Calculations with PBEsol+U, run in VASP, provide the band gap and maximum atomic spin moment of the 12 crystals that contain cobalt below. A separate method, PBEsol, supplies the relaxed crystal structures used here. The mean atomic mass listed here derives from the formula and needs no calculation.

```
crystal          structure  band gap (eV)  max. spin moment of an atom (μB)  mean atomic mass (u)
Sr2VCoO6            P4/mmm            0.0                              2.02                  38.1
ZnCoTe2              P-4m2            1.3                              2.29                  94.9
SrCoO3    cubic perovskite            0.0                              2.50                  38.9
CoPdTeO                R3m            0.0                              2.50                  77.2
MgCoO2              Pmn2_1            1.2                              2.67                  28.8
Li2CoCl4              Cmmm            2.5                              2.70                  30.7
Zn3CoO4                 Pm            1.2                              2.71                  39.9
CoCuF8                  C2            0.4                              2.80                  27.4
CoF2                rutile            3.5                              2.82                  32.3
CoHg3O4                 Pm            0.0                              2.88                  90.6
GdCo5               P6/mmm            0.0                              6.77                  75.3
GdCo3Ni2              Cmmm            0.0                              6.82                  75.2
```

No crystal here exceeds GdCo3Ni2 in maximum atomic spin moment (6.82 μB), and none falls below Sr2VCoO6 (2.02 μB). Knowing the band gap of a crystal here says little about its maximum atomic spin moment. The mean maximum atomic spin moment is 2.55 μB for the 6 crystals that contain oxygen and 4.03 μB for all other entries.